For 9 crystals of space group Fm-3m that contain hydrogen, I give the transverse speed of sound and lattice parameter a below. These are calculated values, obtained with MACE-MPA-0 as implemented in MACE.

```
crystal    transverse speed of sound (km/s)   a (Å)
Ca2FeH6                                4.19  6.9672
K2PtH6                                 1.64  8.1420
Ca2OsH6                                2.93  7.2630
BaCaLi2H6                              4.15  7.7134
Ca2RuH6                                3.49  7.2400
Na2PtH6                                2.17  7.3557
Cs2PtH6                                1.36  8.9708
Cs2ScInH6                              2.28  9.1612
Rb2PtH6                                1.34  8.4863
```

As a rule, the transverse speed of sound is lower where the lattice parameter a is larger, with some exceptions. I note an exception in BaCaLi2H6 and Ca2OsH6. The lattice parameter a is 7.7134 Å for BaCaLi2H6 and 7.2630 Å for Ca2OsH6, and the transverse speed of sound is 4.15 km/s and 2.93 km/s, so the transverse speed of sound of BaCaLi2H6 is higher. Cs2ScInH6 compared with K2PtH6 is a further case. Its lattice parameter a is larger (9.1612 Å vs. 8.1420 Å), and its transverse speed of sound is nevertheless higher (2.28 km/s vs. 1.64 km/s). Averaged over the 4 crystals that contain calcium, the transverse speed of sound is 3.69 km/s, against 1.76 km/s for the rest. For transverse speed of sound, the range runs from 1.34 km/s for Rb2PtH6 up to 4.19 km/s for Ca2FeH6. The series Na2PtH6 2.17 km/s, K2PtH6 1.64 km/s, Rb2PtH6 1.34 km/s, Cs2PtH6 1.36 km/s varies a single element down its group. The transverse speed of sound shows no steady trend.